This table collects calculated maximum atomic spin moment, band gap and volume per atom for 9 crystals that contain rubidium. The calculations were carried out in VASP with PBEsol.

```
crystal             max. spin moment of an atom (μB)  band gap (eV)  volume per atom (Å³)
CsRbMnF6 (F-43m)                               2.697            2.5                  18.2
RbMnP (P4/nmm)                                 1.664            0.0                  26.6
Rb2KFeF6 (Fm-3m)                               4.149            1.4                  17.4
Rb2LiMoF6 (Fm-3m)                              2.497            1.8                  14.3
Rb2ZnCuCl6 (P-3m1)                             0.504            0.0                  24.5
RbV2O5 (Pmmn)                                  0.538            0.3                  15.4
RbNdTe2 (R-3m)                                 2.987            0.0                  38.0
RbMn2AsSe (I-4m2)                              3.874            0.0                  27.1
RbMnTe2 (I-4m2)                                3.753            0.0                  33.1
```

In most cases a larger volume per atom goes with a smaller band gap. One exception concerns CsRbMnF6 and RbV2O5. The volume per atom is larger for CsRbMnF6 (18.2 Å³) than for RbV2O5 (15.4 Å³), while the band gap of CsRbMnF6, at 2.5 eV, is larger than that of RbV2O5, at 0.3 eV. Looking at the volume per atom, the two ends of the range are RbNdTe2 at 38.0 Å³ and Rb2LiMoF6 at 14.3 Å³.